## Crystals that contain tantalum: formation energy, extinction coefficient at 589 nm and density of states near the Fermi level

The table lists formation energy, extinction coefficient at 589 nm and density of states near the Fermi level for 6 crystals that contain tantalum. All values were calculated with PBEsol in GPAW.

```
crystal,structure,formation energy (eV/atom),extinction coefficient at 589 nm,DOS within 0.2 eV of the Fermi level (states/eV per atom)
TaNbRh6,P4/mmm,-0.58,4.027,0.5
TaPt,CsCl type,-0.28,3.367,1.3
Ta2Cu3,P4/nmm,0.08,2.773,0.7
Zr2TiTaN2,Amm2,-1.30,2.672,0.4
TaRuPb2O6,P4/mmm,-1.65,0.512,0.3
TaFePb2O6,P4/mmm,-1.78,0.277,0.3
```

TaNbRh6 and TaFePb2O6 mark the two ends of the range in extinction coefficient at 589 nm, with 4.027 and 0.277. As a rule, the entries with a higher density of states near the Fermi level are also those with a higher extinction coefficient at 589 nm. The trend does not hold for TaPt and TaNbRh6. Although the density of states near the Fermi level of TaPt is higher (1.3 states/eV per atom versus 0.5 states/eV per atom), its extinction coefficient at 589 nm is lower (3.367 versus 4.027).